**The mean nearest-neighbour distance, formation energy and density of crystals that contain mercury**

The mean nearest-neighbour distance, formation energy and density of 8 crystals that contain mercury were calculated with PET-OMat-S by means of UPET. The values are reported in the table below. The mean atomic mass given in the table is not a result of the calculations but follows directly from the formula.

| crystal | structure | mean nearest-neighbour distance (Å) | formation energy (eV/atom) | mean atomic mass (u) | density (g/cm³) |
|---|---|---|---|---|---|
| Cu2Hg2N | P4/mmm | 2.2622 | 0.41 | 108.46 | 10.2 |
| HgPt | P4/mmm | 2.9093 | 0.06 | 197.84 | 18.1 |
| ZnCdHg3Te4Se | Cm | 2.7362 | -0.29 | 136.89 | 6.7 |
| Cu2HgI4 | P-42m | 2.6688 | -0.34 | 119.33 | 5.7 |
| Zn3Hg5SeS7 | P3m1 | 2.4836 | -0.34 | 93.91 | 6.3 |
| NaSrHg2 | Heusler | 3.3890 | -0.38 | 127.95 | 7.1 |
| LiAl2HgPd4 | R-3m | 2.5971 | -0.63 | 85.90 | 9.3 |
| Mg2Cd2HgSe5 | P3m1 | 2.6445 | -0.78 | 86.89 | 5.0 |

A tendency is seen for the mean atomic mass to increase with the mean nearest-neighbour distance: crystals with a larger mean nearest-neighbour distance mostly show a higher mean atomic mass. The tendency does not hold for LiAl2HgPd4 and Cu2Hg2N. Here LiAl2HgPd4 has the larger mean nearest-neighbour distance (2.5971 Å, against 2.2622 Å for Cu2Hg2N), but its mean atomic mass, 85.90 u, is lower than the 108.46 u found for Cu2Hg2N. At one end of the range lies NaSrHg2, with a mean nearest-neighbour distance of 3.3890 Å, and at the other end lies Cu2Hg2N, with a mean nearest-neighbour distance of 2.2622 Å.